# Minimum direct gaps of crystals that contain carbon

With VASP, the minimum direct gaps were computed at the rSCAN level for 13 crystals that contain carbon, which are collected in the following table. These calculations were performed on structures that had already been relaxed at the PBEsol level. The mean atomic mass listed in the table follows from the formula of each crystal rather than from the computed results.

| crystal | structure | mean atomic mass (u) | minimum direct gap (eV) |
|---|---|---|---|
| Sc3C2Cl | P-3m1 | 32.39 | 0.7 |
| TiSi2C3 | I-4m2 | 23.34 | 1.2 |
| VInC2 | R3m | 47.45 | 1.4 |
| GeC | Pnnm | 42.32 | 1.4 |
| TiSi6C7 | R3m | 21.46 | 1.7 |
| TiSi3C4 | P-4m2 | 22.52 | 1.7 |
| SiC | Pnnm | 20.05 | 2.2 |
| BC2N | P222_1 | 12.21 | 2.5 |
| CdCO3 | Pnma | 34.48 | 2.9 |
| Si7GeC8 | R3m | 22.83 | 3.3 |
| SiC | R3m | 20.05 | 3.4 |
| SiCO4 | P6_3mc | 17.35 | 6.3 |
| SiCO4 | F-43m | 17.35 | 6.3 |

Averaged over the 3 crystals that contain oxygen, the minimum direct gap is 5.2 eV. For the other crystals the average is 1.9 eV. In general, a larger minimum direct gap goes with a lower mean atomic mass in this table, although the relation does not hold for every pair. An exception to this tendency is CdCO3: its minimum direct gap is larger than that of TiSi6C7 (2.9 eV against 1.7 eV), yet its mean atomic mass is higher (34.48 u against 21.46 u).